## Calculated lattice parameter a, elastic constant C44 and bulk modulus for crystals of space group F-43m that contain platinum

The following table gives the lattice parameter a, elastic constant C44 and bulk modulus of 8 crystals of space group F-43m that contain platinum. The values are results of PET-OMat-S calculations carried out in UPET 0.3.1.

```
crystal	a (Å)	C44 (GPa)	bulk modulus (GPa)
GdMgHgPt	7.004	1.2	75.76
NaInPtPb	6.995	19.0	62.45
Li2InPt	6.380	39.2	71.15
LiTiFePt	5.973	52.8	99.63
Li2AlPt	6.045	57.5	83.70
LiMgPtSn	6.484	65.9	83.67
CaZrPt4	7.593	78.5	166.85
TiMnAlPt	6.031	108.0	190.82
```

- No crystal in the table exceeds TiMnAlPt in bulk modulus (190.82 GPa), and none falls below NaInPtPb (62.45 GPa).
- Sorting the table by elastic constant C44 shows the bulk modulus increasing for the most part.
- LiMgPtSn and LiTiFePt do not fit the pattern. With 65.9 GPa, LiMgPtSn has a higher elastic constant C44 than LiTiFePt with 52.8 GPa, yet the bulk modulus of LiMgPtSn (83.67 GPa) is lower than that of LiTiFePt (99.63 GPa).